**Computed degree of spin polarisation near the Fermi level, maximum atomic spin moment and density of crystals that contain palladium**

Listed below are 11 crystals that contain palladium together with their degree of spin polarisation near the Fermi level, maximum atomic spin moment and density. The values come from PBE calculations performed in Quantum ESPRESSO 7.5.

```
crystal	structure	degree of spin polarisation (%)	max. spin moment of an atom (μB)	density (g/cm³)
Ni7Pd	Fm-3m	81	0.76	9.3
NiPd	C2/m	80	0.86	10.3
CoNi2Pd	F-43m	79	2.08	9.5
NiPd	P4/mmm	78	0.78	10.3
Co3Pd	P-6m2	71	1.89	9.6
Ni2PdPt	P4/mmm	70	0.83	13.0
FePdAs	P-62m	54	2.77	8.6
FePdPt	P3m1	53	3.09	13.6
MnFeCoPd	P4mm	52	3.42	8.7
FePd3	Pmmn	47	3.33	10.6
Mn3PdN	Pm-3m	31	2.70	7.8
```

The densities and maximum atomic spin moments listed here do not follow each other in any evident way.